## A table of minimum direct gap, effective hole mass and effective electron mass for crystals that contain lanthanum

The table gives calculated minimum direct gap, effective hole mass and effective electron mass for 6 crystals that contain lanthanum. The calculations were done in FLEUR at the LDA (VWN) level. For the crystal structures we relied on a previous relaxation done with PBEsol.

```
crystal	structure	minimum direct gap (eV)	hole mass (mₑ)	electron mass (mₑ)
LaNiSb	half-Heusler	0.83	0.254	0.5
LaCuSeO	P4/nmm	1.42	0.529	0.6
LaTaO4	P-4m2	2.46	3.509	0.8
LaAlGa2O6	R3	3.16	1.938	0.3
LaScO3	P3m1	3.72	1.996	1.0
La4Y2O9	C2/m	3.86	1.741	1.3
```

Crystals with a larger effective electron mass mostly also have a larger minimum direct gap. One case that goes against this is LaCuSeO compared with LaAlGa2O6. With an effective electron mass of 0.6 mₑ against 0.3 mₑ, LaCuSeO has the larger effective electron mass, but its minimum direct gap of 1.42 eV is smaller than the 3.16 eV of LaAlGa2O6. Looking at the minimum direct gap, the two ends are La4Y2O9 (3.86 eV) and LaNiSb (0.83 eV).